In the table that follows, each of 15 point defects in crystals that contain aluminium is listed with its outward shift of the neighbours and maximum shift of a host atom, as calculated in tblite 0.8.0 with GFN1-xTB.

```
crystal,crystal structure,defect,mean outward shift of neighbours (Å),max. shift of a host atom (Å)
Al4InAs3P2,R3m,"As-on-P antisite (next to 3 Al and 1 In), cell of 30 atoms",0.0,0.05
Al5As2P3,R3m,"P-on-As antisite (site 2 of 2), cell of 30 atoms",-0.1,0.05
GaAlP2,P-4m2,"P-on-Al antisite, cell of 32 atoms",0.1,0.06
Al2AsP,R3m,"P-on-As antisite, +4.5% biaxial strain in the (0001) plane, cell of 28 atoms",-0.1,0.06
Al2Ga2AsP3,Pmm2,"Ga-on-Al antisite, cell of 32 atoms",0.1,0.07
AlGaInP3,P3m1,"Ga-on-Al antisite, cell of 24 atoms",0.1,0.07
Al4GaSbAs4,R3m,"Ga-on-Al antisite (site 3 of 4), cell of 40 atoms",0.1,0.10
Al2Ga4As3P3,Pm,"Ga-on-As antisite (site 2 of 3), cell of 24 atoms",0.0,0.23
AlInP2,P-4m2,"In vacancy, −1% biaxial strain in the (001) plane, cell of 31 atoms",-0.2,0.26
Al6GaAs6P,Cm,"Al vacancy (site 2 of 6), cell of 27 atoms",-0.3,0.55
Al5GaAs5P,Pm,"As vacancy (site 2 of 5), cell of 23 atoms",-0.3,0.68
Al2Ga4As5N,Pm,"As vacancy (site 2 of 5), cell of 23 atoms",-0.1,0.73
AlGa4As5,Cm,"As vacancy (site 3 of 5), cell of 29 atoms",-0.3,0.82
AlGa7As8,Cm,"As vacancy (site 2 of 6), cell of 31 atoms",-0.4,0.85
Al3In2P5,R3m,"Al vacancy (site 1 of 3), cell of 29 atoms",-0.7,2.19
```

If we order the crystals by outward shift of the neighbours, the maximum shift of a host atom mostly decreases along the list, so a larger outward shift of the neighbours tends to come with a smaller maximum shift of a host atom. A case that runs against it is the Ga-on-Al antisite in Al4GaSbAs4, whose outward shift of the neighbours of 0.1 Å exceeds the -0.1 Å of the P-on-As antisite in Al5As2P3, while its maximum shift of a host atom of 0.10 Å is larger than the value for the P-on-As antisite in Al5As2P3, 0.05 Å.